**Table of maximum atomic spin moment and density of states near the Fermi level for crystals that contain copper**

Below are the maximum atomic spin moment and density of states near the Fermi level for 14 crystals that contain copper. All values were calculated with PBE using CP2K. Before these calculations, the structures had been relaxed with another method, PBEsol.

| crystal | structure | max. spin moment of an atom (μB) | DOS within 0.2 eV of the Fermi level (states/eV per atom) |
|---|---|---|---|
| CrIn2FeCu4 | R-3m | 0.00 | 1.8 |
| In2FeCu4W | R-3m | 0.00 | 1.4 |
| Cu5Ru | R-3m | 0.00 | 1.0 |
| CoCuPt | P3m1 | 1.79 | 0.9 |
| NiCu | P4/mmm | 0.62 | 0.9 |
| CrFeCu2Sb2 | P4mm | 3.90 | 0.8 |
| CoCu3 | Cmmm | 1.40 | 0.7 |
| Zn2CuO3 | Imm2 | 0.00 | 0.7 |
| Fe3Cu5 | P4mm | 2.64 | 0.6 |
| CoCu3 | P-6m2 | 1.64 | 0.6 |
| KVCuN2 | P-4m2 | 1.17 | 0.3 |
| KCrCuN2 | P-4m2 | 2.38 | 0.3 |
| BaYMnCuO5 | P4mm | 3.73 | 0.2 |
| MnCu2SnSe4 | I-42m | 4.57 | 0.2 |

In most cases, a crystal with a larger maximum atomic spin moment has a lower density of states near the Fermi level. CrFeCu2Sb2 goes against this tendency. Its maximum atomic spin moment is larger than that of KVCuN2 (3.90 μB against 1.17 μB), yet its density of states near the Fermi level, 0.8 states/eV per atom, is higher than the 0.3 states/eV per atom of KVCuN2.